# Crystals that contain carbon and their calculated mean nearest-neighbour distance, formation energy and density

For 11 crystals that contain carbon, the table gives the mean nearest-neighbour distance, formation energy and density. These are calculated values, obtained with r2SCAN in the unnamed code. The mean atomic mass column is read off the formula of each crystal and was not calculated.

```
crystal,structure,mean nearest-neighbour distance (Å),mean atomic mass (u),formation energy (eV/atom),density (g/cm³)
TaNb5CN5,P3m1,2.1845,60.63,-1.0338,9.28
Nb2PC,P6_3/mmc,2.3158,57.20,-0.9187,6.95
MgCN2,P6_3/mmc,1.4668,16.08,-0.7809,2.46
TaNbC,P-3m1,2.1910,95.29,-0.6726,11.33
Nb2GaC,R-3m,2.3472,66.89,-0.5483,7.61
Ta2V3MoC6,P3m1,2.1318,56.90,-0.4964,9.51
V3Al2WC2,P3m1,2.2024,51.83,-0.4868,7.06
TaC,P3m1,2.0772,96.48,-0.2165,11.51
NbC,P6_3mc,2.0817,52.46,-0.1571,6.19
TaSiC2,R3m,1.9601,58.26,-0.0180,7.89
SiGe3C2,P6_3/mmc,2.2319,45.00,0.9989,5.84
```

Of all the crystals in the table, SiGe3C2 has the highest formation energy, 0.9989 eV/atom, and TaNb5CN5 the lowest, -1.0338 eV/atom. The formation energy and the mean atomic mass do not appear to be related in any clear way here. Averaged over the 5 crystals that contain niobium, the formation energy is -0.6661 eV/atom, compared with -0.1666 eV/atom for the remaining crystals.